Crystals that contain silicon compared by mean nearest-neighbour distance, Young's modulus and bulk modulus

Using PBE in CP2K 2026.2, we computed the mean nearest-neighbour distance, Young's modulus and bulk modulus of 8 crystals that contain silicon. The table summarizes what came out. The mean atomic mass follows from the formula, so it does not depend on the method used.

\begin{tabular}{lrrrr}
\hline
crystal & mean atomic mass (u) & mean nearest-neighbour distance (Å) & Young's modulus (GPa) & bulk modulus (GPa) \\
\hline
SiO2 (P4\_12\_12) & 20.0 & 1.627 & 82 & 25 \\
LaYSi2O7 (C2) & 36.0 & 1.767 & 122 & 124 \\
SiSn3O8 (R-3) & 42.7 & 1.930 & 262 & 193 \\
Co3IrSi4 (R3) & 60.2 & 2.344 & 254 & 223 \\
VNiSi (half-Heusler) & 45.9 & 2.374 & 195 & 169 \\
SiGe2 (Imm2) & 57.8 & 2.438 & 127 & 69 \\
GaAgSi (half-Heusler) & 68.6 & 2.651 & 10 & 69 \\
SiSn2Pb (R3m) & 118.2 & 2.728 & 52 & 38 \\
\hline
\end{tabular}

The mean nearest-neighbour distance spans a range from 1.627 Å for SiO2 up to 2.728 Å for SiSn2Pb. In most rows, a larger mean nearest-neighbour distance is paired with a higher mean atomic mass. Treat this as a tendency, not a rule. VNiSi and Co3IrSi4 go against this tendency. The mean nearest-neighbour distance of VNiSi (2.374 Å) is larger than that of Co3IrSi4 (2.344 Å), yet its mean atomic mass (45.9 u) is lower than the mean atomic mass of Co3IrSi4 (60.2 u).